A computational survey of change in volume per atom and distance to the site's neighbours in point defects in crystals that contain silicon

Calculated values of the change in volume per atom and distance to the site's neighbours are presented for 14 point defects in crystals that contain silicon. The calculations were carried out with the unnamed code at the r2SCAN level.

```
crystal      crystal structure                                                              defect  change in volume (%)  mean distance to neighbours (Å)
Y5Si3                 P6_3/mcm                                          Hf-doped, cell of 32 atoms                 −1.65                             2.98
CoNi3Si4                    Pm                                          Al-doped, cell of 32 atoms                  0.45                             2.46
WSi2                    P6_222                                                            5.56% Sn                  2.65                             2.71
Si2Ge2SnC                 P3m1  Bi-doped, −2% biaxial strain in the (0001) plane, cell of 24 atoms                  1.90                             2.56
W4Si5Ge3                  Amm2                                          Al-doped, cell of 24 atoms                 −0.12                             2.67
Ca5Si3                  I4/mcm                                          Sn-doped, cell of 32 atoms                  1.43                             3.34
Hf2Ti5NbSi8               Pmm2                                           Y-doped, cell of 32 atoms                  1.81                             3.01
Pt2Si                   I4/mmm                                                            6.25% Zn                  0.22                             2.70
Pt8Si5Ge3                   Pm                                          Ga-doped, cell of 32 atoms                 −0.38                             2.69
Ti3VSi2Ge2                Pmmm                                          Al-doped, cell of 32 atoms                 −0.36                             2.74
BaSi2                     Pnma                                           W-doped, cell of 24 atoms                 −0.24                             2.62
ZnSiN2                  Pna2_1                                          Cu-doped, cell of 32 atoms                 −0.14                             2.05
NbNiSi            half-Heusler                                          Pt-doped, cell of 24 atoms                  2.25                             2.60
ThCoSi3                   I4mm                                          Ga-doped, cell of 25 atoms                  0.75                             2.37
```

The change in volume per atom is largest for WSi2 with 5.56% Sn, at 2.65 %, and smallest for Hf-doped Y5Si3, at −1.65 %. The change in volume per atom and the distance to the site's neighbours do not appear to be related in any systematic way here.